Elastic constant C12 and elastic constant C44 computed for crystals that contain antimony

For 9 crystals that contain antimony, elastic constant C12 and elastic constant C44 were calculated with PET-OMat-S+D3(BJ) using UPET. The results are given below.

| crystal | C12 (GPa) | C44 (GPa) |
|---|---|---|
| Ga4Sb2AsP (P-4m2) | 22.1 | 44.0 |
| SnBi2Sb2Te7 (P-3m1) | 21.0 | 29.1 |
| GaIn2Sb3 (I-4m2) | 21.9 | 28.6 |
| Au3SbS3 (R3c) | 30.3 | 26.2 |
| SbAsTe2S (R3m) | 24.7 | 24.1 |
| Sb2S3 (R-3m) | 29.4 | 20.9 |
| InSb (zinc blende) | 34.5 | 18.6 |
| Bi2Sb2Se3S3 (R3m) | 25.9 | 18.5 |
| Sb2S3 (P-3m1) | 35.7 | 14.1 |

The largest value of elastic constant C12 is found for Sb2S3 (P-3m1), the smallest for SnBi2Sb2Te7. The two values are 35.7 GPa and 21.0 GPa. Crystals with a higher elastic constant C12 mostly have a lower elastic constant C44. Compare Au3SbS3 (elastic constant C12 30.3 GPa, elastic constant C44 26.2 GPa) with Bi2Sb2Se3S3 (elastic constant C12 25.9 GPa, elastic constant C44 18.5 GPa). Here the crystal with the higher elastic constant C12 has the higher elastic constant C44. Ga4Sb2AsP and GaIn2Sb3 have nearly the same elastic constant C12 (22.1 GPa and 21.9 GPa) but clearly different elastic constants C44 (44.0 GPa and 28.6 GPa).